## Calculated distance to the site's neighbours and change in volume per atom for point defects in crystals that contain oxygen

Values of distance to the site's neighbours and change in volume per atom for 9 point defects in crystals that contain oxygen. They were calculated in UPET with PET-OMAD-S.

```json
[
  {"crystal": "Bi2SeO2", "crystal structure": "I4/mmm", "defect": "25% Ga", "mean distance to neighbours (Å)": 1.90, "change in volume (%)": -2.7},
  {"crystal": "Sr2GaSbO6", "crystal structure": "P4/mbm", "defect": "Si-doped, cell of 40 atoms", "mean distance to neighbours (Å)": 1.85, "change in volume (%)": -1.6},
  {"crystal": "CaHgSO", "crystal structure": "P6_3mc", "defect": "Sc-doped, +1.6% biaxial strain in the (0001) plane, cell of 32 atoms", "mean distance to neighbours (Å)": 2.04, "change in volume (%)": -0.4},
  {"crystal": "RuWO5", "crystal structure": "Amm2", "defect": "5% N", "mean distance to neighbours (Å)": 1.83, "change in volume (%)": 0.2},
  {"crystal": "CdO", "crystal structure": "rock salt", "defect": "12.5% In", "mean distance to neighbours (Å)": 2.26, "change in volume (%)": 0.9},
  {"crystal": "BaTiO3", "crystal structure": "Amm2", "defect": "5.56% Cl, +0.5% biaxial strain in the (001) plane", "mean distance to neighbours (Å)": 2.41, "change in volume (%)": 1.6},
  {"crystal": "TaNO", "crystal structure": "P2_1/c", "defect": "6.25% P", "mean distance to neighbours (Å)": 2.37, "change in volume (%)": 2.3},
  {"crystal": "Ba2Ti6O13", "crystal structure": "C2/m", "defect": "3.85% Cl", "mean distance to neighbours (Å)": 2.35, "change in volume (%)": 3.2},
  {"crystal": "BeSiCO", "crystal structure": "Pmm2", "defect": "P-doped, cell of 32 atoms", "mean distance to neighbours (Å)": 2.08, "change in volume (%)": 5.0}
]
```

A larger distance to the site's neighbours mostly goes with a larger change in volume per atom in this table. BaTiO3 with 5.56% Cl goes against this: its distance to the site's neighbours is larger than that of P-doped BeSiCO (2.41 Å against 2.08 Å), yet its change in volume per atom is smaller (1.6 % against 5.0 %). For distance to the site's neighbours, the top value is 2.41 Å, for BaTiO3 with 5.56% Cl. The bottom value is 1.83 Å, for RuWO5 with 5% N.